## Formation energy and mean nearest-neighbour distance of crystals of space group P-6

For 9 crystals of space group P-6, we calculated formation energy and mean nearest-neighbour distance with LDA in VASP. The results are in the table. The mean atomic mass is not a calculated result. It follows from the formula.

| crystal | mean atomic mass (u) | formation energy (eV/atom) | mean nearest-neighbour distance (Å) |
|---|---|---|---|
| Pd3W3SiGe2 | 116.01 | −0.0720 | 2.45 |
| Hf3Ru3BiAsP | 128.17 | −0.6736 | 2.53 |
| Si3Ge3N8 | 29.59 | −0.9185 | 1.76 |
| Nb3Ga3N8 | 42.85 | −0.8104 | 1.88 |
| Zr3Si3N8 | 33.57 | −1.3957 | 1.82 |
| Mn3Pd3Si2Ge | 68.10 | −0.3020 | 2.44 |
| TaVC2 | 63.98 | −0.0101 | 2.04 |
| Ta3V2CrC6 | 64.07 | 0.0174 | 2.01 |
| Ti3Co3Si2Ge | 49.91 | −0.8393 | 2.38 |

The mean nearest-neighbour distance is largest for Hf3Ru3BiAsP, with 2.53 Å, and smallest for Si3Ge3N8, with 1.76 Å. The mean atomic mass and the mean nearest-neighbour distance mostly go together: a higher mean atomic mass usually means a larger mean nearest-neighbour distance. Compare Ta3V2CrC6 and Ti3Co3Si2Ge. Ta3V2CrC6 has a higher mean atomic mass (64.07 u, against 49.91 u for Ti3Co3Si2Ge), but a smaller mean nearest-neighbour distance (2.01 Å, against 2.38 Å).